Calculated with PBE in VASP, the outward shift of the neighbours and gap between filled and empty levels of 7 point defects in crystals that contain selenium are collected in the table below.

| crystal | crystal structure | defect | mean outward shift of neighbours (Å) | gap between filled and empty levels (eV) |
|---|---|---|---|---|
| La3CuGeSe7 | P6_3 | Se vacancy (site 3 of 3), cell of 23 atoms | -0.438 | 1.2 |
| Hg2SeS | P3m1 | Se vacancy, −3% biaxial strain in the (0001) plane, cell of 35 atoms | -0.322 | 0.2 |
| BiSb3Te3Se3 | P1 | Sb-on-Te antisite (next to 3 Sb), cell of 30 atoms | -0.117 | 0.0 |
| Sb6Te8Se | Cm | Te vacancy (site 2 of 8), cell of 29 atoms | -0.113 | 0.2 |
| Cd2TeSe | P3m1 | Se vacancy (site 1 of 3), cell of 35 atoms | 0.042 | 0.6 |
| HgAl2Se4 | spinel | Hg-on-Al antisite, cell of 28 atoms | 0.186 | 0.0 |
| MgPbTeSe | R3m | Se vacancy, cell of 27 atoms | 0.366 | 0.7 |

Of all entries, the Se vacancy in MgPbTeSe has the largest outward shift of the neighbours at 0.366 Å, while the Se vacancy in La3CuGeSe7 has the smallest at -0.438 Å. No clear relation between gap between filled and empty levels and outward shift of the neighbours shows up in this table. Splitting the table, the 4 crystals that contain tellurium average 0.044 Å in outward shift of the neighbours, while the remaining ones average -0.191 Å.